### Crystals that contain germanium: mean nearest-neighbour distance, density and formation energy

The table below holds the mean nearest-neighbour distance, density and formation energy for 10 crystals that contain germanium. All values are computed with PET-OMat-S in UPET.

```
crystal,structure,mean nearest-neighbour distance (Å),density (g/cm³),formation energy (eV/atom)
Ti4PdPt3Ge4,P-43m,2.5839,9.106,-0.8097
Ni2Pd2Ir4Si5Ge3,Pm,2.4194,10.323,-0.5074
Ta10Si3Ge3,Fmm2,2.6418,13.324,-0.4448
NiPdSiGe,Pmc2_1,2.3806,7.681,-0.4002
NiPd3Ge4,Pm,2.4739,8.718,-0.3913
SiGe3S8,C2,2.1956,2.829,-0.3520
HfPd6Si3Ge3,P-6m2,2.5314,8.844,-0.3405
Ge3SnTe2SeS,Pm,2.6832,5.386,-0.1988
GeSn2N4,Pm,1.9573,5.653,0.1803
GeSnPb3,R3m,2.8421,7.090,0.2325
```

Most crystals with a higher formation energy come out with a lower density. This does not hold for GeSnPb3 and SiGe3S8: GeSnPb3 has the higher formation energy of the two, 0.2325 eV/atom against -0.3520 eV/atom, and still the higher density, 7.090 g/cm³ against 2.829 g/cm³. Ta10Si3Ge3 and Ti4PdPt3Ge4 also go against the tendency. Ta10Si3Ge3 has the higher formation energy (-0.4448 eV/atom against -0.8097 eV/atom), yet its density of 13.324 g/cm³ is higher than that of Ti4PdPt3Ge4, which is 9.106 g/cm³. Of the crystals in the table, 3 contain tin. Their mean formation energy is 0.0713 eV/atom, while the others average -0.4637 eV/atom.